The table below holds the maximum atomic spin moment and maximum gap near the Fermi level of 8 point defects in crystals that contain aluminium. All values were calculated with r2SCAN+D3(BJ)-ATM in the unnamed code. The geometries come from an earlier relaxation with r2SCAN.

```
crystal	crystal structure	defect	max. spin moment of an atom (μB)	max. gap near the Fermi level (eV)
Al3GaO6	Cm	Al vacancy (site 1 of 3), cell of 29 atoms	0.64	4.04
Al2Ga2GeO8	C2/m	Ga vacancy, cell of 25 atoms	0.72	2.76
Al2S3	Cc	Al vacancy (site 2 of 2), cell of 29 atoms	0.22	2.58
YAlO3	R32	Sn-doped, cell of 40 atoms	0.15	2.37
Cs2AlAgCl6	Fm-3m	Sn-doped, cell of 40 atoms	0.21	2.12
AlAgTe2	I-42d	Bi-doped, cell of 32 atoms	0.26	1.00
Al4GaP5	Imm2	P vacancy (next to 3 Al and 1 Ga), cell of 29 atoms	0.09	0.77
Al3GaIn2N6	P3m1	Ge-doped, cell of 36 atoms	0.21	0.62
```

The maximum gap near the Fermi level ranges from 0.62 eV for Ge-doped Al3GaIn2N6 to 4.04 eV for the Al vacancy in Al3GaO6. On the whole, the maximum gap near the Fermi level rises with the maximum atomic spin moment, though not in every case. An exception is Bi-doped AlAgTe2: its maximum atomic spin moment is larger than that of Sn-doped YAlO3 (0.26 μB against 0.15 μB), yet its maximum gap near the Fermi level is smaller (1.00 eV against 2.37 eV).